# Calculated band gap, volume per atom and density for crystals that contain arsenic

The table gives calculated values of the band gap, volume per atom and density for 13 crystals that contain arsenic. The calculations were done in Quantum ESPRESSO with vdW-DF3-opt1. The mean atomic mass is included for comparison. It is found from the formula rather than from the calculations.

| crystal | structure | mean atomic mass (u) | band gap (eV) | volume per atom (Å³) | density (g/cm³) |
|---|---|---|---|---|---|
| Mg2AsN3 | Cmc2_1 | 27.6 | 2.5 | 12.2 | 3.8 |
| BAs | wurtzite | 42.9 | 1.1 | 13.8 | 5.2 |
| Ag3AsO4 | P-43n | 57.8 | 0.0 | 14.4 | 6.7 |
| Ag6SbAsO8 | P23 | 60.7 | 0.0 | 14.8 | 6.8 |
| AlAs | rock salt | 51.0 | 0.0 | 18.4 | 4.6 |
| GaAs | zinc blende | 72.3 | 0.4 | 22.6 | 5.3 |
| GaAlAs2 | I-42d | 61.6 | 1.0 | 23.0 | 4.5 |
| AlAs | zinc blende | 51.0 | 1.4 | 23.0 | 3.7 |
| SrMg2AsP | P3m1 | 48.4 | 1.3 | 23.7 | 3.4 |
| GaInAsP | Pmc2_1 | 72.6 | 0.3 | 24.2 | 5.0 |
| GaInSbAs | Pmc2_1 | 95.3 | 0.0 | 28.6 | 5.5 |
| AlGa3Bi3As | Pmm2 | 117.3 | 0.0 | 29.4 | 6.6 |
| AsTeI | P3m1 | 109.8 | 1.0 | 31.3 | 5.8 |

On the whole, the density tends to be lower where the band gap is larger. An exception is AsTeI: its band gap is larger than that of AlAs (rock salt) (1.0 eV against 0.0 eV), yet its density is higher (5.8 g/cm³ against 4.6 g/cm³).